Overview of bulk modulus, mean nearest-neighbour distance and Debye temperature for crystals that contain tin

For 10 crystals that contain tin, the table lists bulk modulus, mean nearest-neighbour distance and Debye temperature. These are calculated values, obtained with PBEsol in VASP 6.6.1.

```
crystal     structure  bulk modulus (GPa)  mean nearest-neighbour distance (Å)  elastic Debye temperature (K)
CaSnPb2        P4/mmm               45.68                                 3.40                            169
NaSnSb         P6_3mc               23.97                                 3.01                            172
LuRu2Sn       Heusler              175.70                                 2.80                            323
LiCo2Sn       Heusler              142.67                                 2.53                            429
ZnCdSn2As4        I-4               58.01                                 2.52                            247
Si11Sn           P3m1               86.50                                 2.38                            506
ZnBeGeSnP4        I-4               80.33                                 2.27                            427
Hf3SnO8          Immm              218.37                                 2.07                            488
Fe3SnC          Pm-3m              261.67                                 2.05                            614
SiGe2SnO8        P2/m              231.53                                 1.87                            717
```

There is a general tendency for the Debye temperature to be higher where the bulk modulus is higher. There are exceptions, such as LuRu2Sn compared with Si11Sn. The bulk modulus is higher for LuRu2Sn, at 175.70 GPa rather than 86.50 GPa, and yet the Debye temperature is lower, at 323 K rather than 506 K. Fe3SnC has the highest bulk modulus in the table, at 261.67 GPa, and NaSnSb the lowest, at 23.97 GPa.